Let's look at 14 crystals of space group Cm that contain phosphorus. We use SIESTA with LDA to calculate their density and band gap, and the table sums them up.

\begin{tabular}{lrr}
\hline
crystal & density (g/cm³) & band gap (eV) \\
\hline
Al2PN & 2.84 & 0.514 \\
AlGa3P4 & 3.74 & 1.349 \\
AlGa2InAsP3 & 4.27 & 0.900 \\
Al2GaIn5As2P6 & 4.51 & 0.613 \\
AlGa4Sb2P3 & 4.66 & 0.527 \\
GaSb2AsP2 & 4.76 & 0.000 \\
Ga2AsP & 4.82 & 1.156 \\
AlGaIn4As3P3 & 4.90 & 0.291 \\
Ga4SbAsP2 & 4.98 & 0.265 \\
Ga3As2P & 5.00 & 0.858 \\
Ga4In2As5P & 5.32 & 0.148 \\
In4As2PN & 5.75 & 0.000 \\
Nb2AsP & 7.47 & 0.000 \\
WMo4As4P & 9.64 & 0.000 \\
\hline
\end{tabular}

- With 4.76 g/cm³ for GaSb2AsP2 and 4.82 g/cm³ for Ga2AsP, the density barely differs, yet we get 0.000 eV and 1.156 eV for the band gap.
- Density and band gap tend to pull in opposite directions here: a higher density usually comes with a smaller band gap.
- Not every pair follows it. Ga2AsP has a density of 4.82 g/cm³ and Al2PN one of 2.84 g/cm³, but the band gap of Ga2AsP is 1.156 eV, which is larger than the 0.514 eV of Al2PN.
- We also see it for Ga3As2P compared with GaSb2AsP2: Ga3As2P has the higher density, 5.00 g/cm³ to 4.76 g/cm³, while its band gap of 0.858 eV is larger than the 0.000 eV we get for GaSb2AsP2.
- We get a mean band gap of 0.611 eV for the 10 crystals that contain gallium and 0.129 eV for all the others.